We report the volume per atom and density of 7 crystals of space group P4mm. The values were obtained from PBE calculations in VASP. The mean atomic mass in the table is not a result of the calculations. It follows directly from the chemical formula.

| crystal | volume per atom (Å³) | density (g/cm³) | mean atomic mass (u) |
|---|---|---|---|
| PbB3Sb | 16.92 | 7.09 | 72.28 |
| WS3 | 25.67 | 4.53 | 70.00 |
| Al2Cl | 24.98 | 1.98 | 29.80 |
| Cd2SbO2 | 18.10 | 6.95 | 75.72 |
| ReP2 | 16.05 | 8.56 | 82.72 |
| Li3YPdIr3 | 16.98 | 9.69 | 99.10 |
| CsTiSi2 | 25.79 | 3.81 | 59.24 |

The largest volume per atom in the table belongs to CsTiSi2, at 25.79 Å³, and the smallest volume per atom to ReP2, at 16.05 Å³. On the whole, the density and the volume per atom move in opposite directions, with a higher density mostly matching a smaller volume per atom. WS3 and Al2Cl run against this tendency. WS3 has the higher density of the two (4.53 g/cm³ against 1.98 g/cm³), yet its volume per atom is larger (25.67 Å³ against 24.98 Å³). For WS3, the mean atomic mass is 70.00 u. For Al2Cl, it is 29.80 u. This difference explains why WS3 is the denser crystal although its volume per atom is larger. Density is the mean atomic mass divided by the volume per atom. With PBE, calculated volumes usually exceed measured ones slightly. The densities are correspondingly slightly too low.